# Computed transverse speed of sound, mean nearest-neighbour distance and Young's modulus of crystals of space group Cm

The following table covers 9 crystals of space group Cm and gives their transverse speed of sound, mean nearest-neighbour distance and Young's modulus as calculated with PET-OMAD-S in UPET. We take the mean atomic mass from the formula. It is not a calculation result.

| crystal | transverse speed of sound (km/s) | mean nearest-neighbour distance (Å) | Young's modulus (GPa) | mean atomic mass (u) |
|---|---|---|---|---|
| Nb3AsP2 | 3.5 | 2.53 | 225.29 | 69.3 |
| Si6SnC3 | 4.0 | 1.93 | 162.47 | 32.3 |
| Si5SnC2 | 4.1 | 2.04 | 154.24 | 35.4 |
| Ge9Sn | 2.5 | 2.47 | 86.59 | 77.2 |
| Ga6Sb5P | 2.3 | 2.55 | 71.23 | 88.2 |
| SiGe2Pb | 2.1 | 2.51 | 67.36 | 95.1 |
| Sc2AsN | 2.4 | 2.21 | 61.73 | 44.7 |
| CdHgS2 | 1.5 | 2.53 | 41.36 | 94.3 |
| CsRb3Pd2C4 | 1.8 | 2.17 | 35.07 | 65.0 |

Si5SnC2 tops the table in transverse speed of sound with 4.1 km/s. CdHgS2 sits at the bottom with 1.5 km/s. In general, where the Young's modulus is higher, the transverse speed of sound is higher too. One exception is Nb3AsP2 compared with Si5SnC2. Its Young's modulus is higher (225.29 GPa against 154.24 GPa), while its transverse speed of sound is lower (3.5 km/s against 4.1 km/s). For the 3 crystals that contain tin, the transverse speed of sound averages 3.5 km/s. The rest average 2.3 km/s.